The table lists the density of states near the Fermi level, volume per atom, Fermi velocity and formation energy of 9 crystals that contain silicon. All values were calculated with LDA in GPAW 26.7.0.

```
crystal     structure  DOS within 0.2 eV of the Fermi level (states/eV per atom)  volume per atom (Å³)  mean Fermi velocity (×10⁵ m/s)  formation energy (eV/atom)
SiGe            I-4m2                                                        0.4                 16.38                           13.23                        0.24
HfTaSi2        P4/mmm                                                        0.5                 17.16                            4.72                       -0.33
GaSiGe2            P2                                                        0.4                 17.11                           10.59                        0.18
SiGe2        fluorite                                                        0.5                 18.73                           11.83                        0.36
SiGe        NiAs type                                                        0.4                 17.37                           10.98                        0.29
TaSi2          I4/mmm                                                        0.3                 14.19                            7.63                       -0.48
CoPtSi   half-Heusler                                                        0.5                 13.25                            5.72                       -0.57
RuMoSi   half-Heusler                                                        0.2                 15.56                            3.75                       -0.24
TiCoSi   half-Heusler                                                        1.9                 13.63                            1.49                       -0.68
```

In most cases, a higher formation energy goes with a larger volume per atom. An exception is SiGe (I-4m2). Its formation energy of 0.24 eV/atom is higher than the -0.33 eV/atom of HfTaSi2. Its volume per atom of 16.38 Å³ is smaller than the 17.16 Å³ of HfTaSi2.

The volume per atom is largest for SiGe2, at 18.73 Å³, and smallest for CoPtSi, at 13.25 Å³. On average, the volume per atom is 17.40 Å³ for the 4 crystals that contain germanium. For the rest, it is 14.76 Å³.